# Calculated formation energy, volume per atom and lattice parameter c of crystals of the NiAs type

Calculated with OFR2 in VASP 6.6.1, the formation energy, volume per atom and lattice parameter c of 9 crystals of the NiAs type are set out below. Mean atomic masses are taken from the formulae and do not come from the calculations.

```json
[
  {"crystal": "PbTe", "formation energy (eV/atom)": -0.425, "volume per atom (Å³)": 34.12, "mean atomic mass (u)": 167.40, "c (Å)": 7.856},
  {"crystal": "HfTe", "formation energy (eV/atom)": -0.660, "volume per atom (Å³)": 22.68, "mean atomic mass (u)": 153.05, "c (Å)": 7.846},
  {"crystal": "ZrTe", "formation energy (eV/atom)": -0.945, "volume per atom (Å³)": 23.53, "mean atomic mass (u)": 109.41, "c (Å)": 7.843},
  {"crystal": "TiTe", "formation energy (eV/atom)": -0.675, "volume per atom (Å³)": 20.81, "mean atomic mass (u)": 87.73, "c (Å)": 7.177},
  {"crystal": "AlSb", "formation energy (eV/atom)": -0.004, "volume per atom (Å³)": 23.08, "mean atomic mass (u)": 74.37, "c (Å)": 6.304},
  {"crystal": "BeTe", "formation energy (eV/atom)": 0.052, "volume per atom (Å³)": 19.07, "mean atomic mass (u)": 68.31, "c (Å)": 6.027},
  {"crystal": "AlAs", "formation energy (eV/atom)": -0.293, "volume per atom (Å³)": 18.01, "mean atomic mass (u)": 50.95, "c (Å)": 5.938},
  {"crystal": "AlP", "formation energy (eV/atom)": -0.406, "volume per atom (Å³)": 15.98, "mean atomic mass (u)": 28.98, "c (Å)": 5.739},
  {"crystal": "AuSn", "formation energy (eV/atom)": -0.163, "volume per atom (Å³)": 22.57, "mean atomic mass (u)": 157.84, "c (Å)": 5.562}
]
```

There is a general tendency for a larger volume per atom to be accompanied by a larger lattice parameter c. AuSn is an exception: its volume per atom is larger than that of BeTe (22.57 Å³ against 19.07 Å³), yet its lattice parameter c is smaller (5.562 Å against 6.027 Å).